Calculated maximum atomic spin moment and lattice parameter a for crystals of space group I4_1md that contain oxygen

This table collects calculated maximum atomic spin moment and lattice parameter a for 6 crystals of space group I4_1md that contain oxygen, obtained with PBEsol in the unnamed code.

| crystal | max. spin moment of an atom (μB) | a (Å) |
|---|---|---|
| TaCrO4 | 2.31 | 6.5716 |
| TiTaO4 | 0.40 | 6.6799 |
| IrWO4 | 0.51 | 6.4879 |
| NbVO4 | 1.29 | 6.6245 |
| NiAsO4 | 0.79 | 6.2262 |
| MoSnO4 | 1.15 | 6.6268 |

For these crystals, knowing the maximum atomic spin moment says little about the lattice parameter a.